This section reports calculated outward shift of the neighbours and maximum shift of a host atom for 13 point defects in crystals that contain hafnium. All values come from PET-OMat-S calculations carried out in UPET 0.3.1.

| crystal | crystal structure | defect | mean outward shift of neighbours (Å) | max. shift of a host atom (Å) |
|---|---|---|---|---|
| HfTe2 | – | Hf vacancy, sheet, cell of 35 atoms | 0.015 | 0.097 |
| HfSeS | – | Hf vacancy (next to 4 S and 2 Se), sheet, cell of 26 atoms | 0.351 | 1.579 |
| Hf3Te2Se2S2 | – | Te vacancy, sheet, cell of 26 atoms | 0.295 | 0.333 |
| ZrHfSi2O8 | I-4m2 | Hf-on-Si antisite (site 1 of 2), cell of 36 atoms | 0.233 | 0.253 |
| HfCoNiSi2 | C2/m | Ni vacancy, cell of 29 atoms | -0.246 | 0.262 |
| HfN | rock salt | N vacancy, cell of 31 atoms | 0.011 | 0.027 |
| HfSi5N8 | I-4 | N vacancy (next to 3 Si), cell of 27 atoms | 0.042 | 0.147 |
| ZrHf3C2N2 | I4/mmm | Hf vacancy (next to 2 C and 4 N), cell of 31 atoms | 0.102 | 0.103 |
| ZrHf2W3N6 | P-6 | W-on-Hf antisite (site 2 of 2), cell of 36 atoms | -0.050 | 0.064 |
| HfGeO4 | I4_1/a | O vacancy, cell of 23 atoms | -0.336 | 0.338 |
| Sr2HfTiO6 | I4/m | Hf vacancy, cell of 39 atoms | 0.071 | 0.220 |
| Hf2Al3Cu | Cm | Hf vacancy (site 2 of 2), cell of 35 atoms | -0.057 | 0.208 |
| Zr3Hf | P-6m2 | Zr vacancy (next to 12 Zr), cell of 35 atoms | 0.007 | 0.050 |

The maximum shift of a host atom ranges from 0.027 Å for the N vacancy in HfN up to 1.579 Å for the Hf vacancy in HfSeS. The maximum shift of a host atom and the outward shift of the neighbours do not appear to be related in any consistent way here. The Te vacancy in Hf3Te2Se2S2 and the O vacancy in HfGeO4 have almost the same maximum shift of a host atom (0.333 Å and 0.338 Å) but a clearly different outward shift of the neighbours (0.295 Å and -0.336 Å).